# Crystals of four elements compared by mean nearest-neighbour distance and minimum direct gap

For 8 crystals of four elements we calculated the mean nearest-neighbour distance and minimum direct gap with r2SCAN, running GPAW, and the results are summarised below. The mean atomic mass follows from the formula alone and needs no calculation.

| crystal | structure | mean nearest-neighbour distance (Å) | mean atomic mass (u) | minimum direct gap (eV) |
|---|---|---|---|---|
| Mg2SiSnO6 | Cm | 1.8301 | 29 | 3.1 |
| LuYAl2O6 | R32 | 1.9536 | 41 | 6.0 |
| RbScZnN2 | P-4m2 | 2.2948 | 45 | 2.3 |
| Ba2MgMoO6 | Fm-3m | 2.1359 | 49 | 2.5 |
| ZnCu2GeS4 | I-42m | 2.2765 | 49 | 0.8 |
| Ba2ZnTeO6 | Fm-3m | 2.1422 | 56 | 1.6 |
| YCd2PC | P4mm | 2.3755 | 71 | 0.6 |
| MgCu2GeTe4 | I-4 | 2.6041 | 92 | 0.3 |

In most cases a crystal with a larger minimum direct gap has a smaller mean nearest-neighbour distance. Not every pair fits. LuYAl2O6 has a minimum direct gap of 6.0 eV and Mg2SiSnO6 one of 3.1 eV, yet the mean nearest-neighbour distance of LuYAl2O6 (1.9536 Å) is larger than that of Mg2SiSnO6 (1.8301 Å). Calculations of this kind do not show whether all of these crystals can be made, and some exist only on paper.